The table below lists maximum zone-centre phonon frequency without LO shift, volume per atom and elastic constant C13 for 8 crystals of four elements. All values were calculated with PET-MAD-S 1.6 in UPET.

```
crystal,"max. phonon at Γ, no LO shift (cm⁻¹)",volume per atom (Å³),C13 (GPa)
Ga5SbAs2N4 (P3m1),652,15.420,28.4
Ba4CdHgSn2 (R-3m),98,37.697,14.8
BaSrMg4P4 (P-3m1),365,24.156,25.4
Ti2Ta3V2C7 (R-3m),693,10.233,154.7
TaMo2CN2 (P3m1),683,10.492,134.0
AlGa3TlP5 (R3m),445,21.658,38.0
NaIn2TlC2 (P-6m2),534,20.298,13.4
HfBN2Cl (I-4m2),1707,13.564,101.2
```

Among these crystals, HfBN2Cl has the highest maximum zone-centre phonon frequency without LO shift (1707 cm⁻¹) and Ba4CdHgSn2 the lowest (98 cm⁻¹). The maximum zone-centre phonon frequency without LO shift and the volume per atom broadly move in opposite directions: where the maximum zone-centre phonon frequency without LO shift is higher, the volume per atom is mostly smaller.

An exception appears for HfBN2Cl and Ti2Ta3V2C7, where HfBN2Cl has the higher maximum zone-centre phonon frequency without LO shift (1707 cm⁻¹ against 693 cm⁻¹) but a larger volume per atom (13.564 Å³ against 10.233 Å³). On average, the maximum zone-centre phonon frequency without LO shift is 1014 cm⁻¹ for the 3 crystals that contain nitrogen and 427 cm⁻¹ for the others. The calculations say nothing about whether each of these crystals can be made, and a few are so far only on paper.